### Crystals of three elements, computed volume per atom and elastic constant C12

This table covers 6 crystals of three elements. The columns give volume per atom and elastic constant C12, calculated with PET-OMAD-S in UPET.

```
crystal  structure  volume per atom (Å³)  C12 (GPa)
LiIn2Ge      F-43m                 21.40      49.67
ScTi6V       P-6m2                 16.82      72.92
ZrAlNi2    Heusler                 13.87     125.75
Nb2SiC        R-3m                 13.89     127.60
ZrSn5N8      F-43m                 13.26     129.59
HfWC2       P4/mmm                 11.12     245.30
```

Crystals with a higher elastic constant C12 mostly have a smaller volume per atom. Compare Nb2SiC and ZrAlNi2. For Nb2SiC, the elastic constant C12 is 127.60 GPa, for ZrAlNi2 it is 125.75 GPa. So the elastic constant C12 of Nb2SiC is higher. But the volume per atom of Nb2SiC, 13.89 Å³, is larger than that of ZrAlNi2, 13.87 Å³.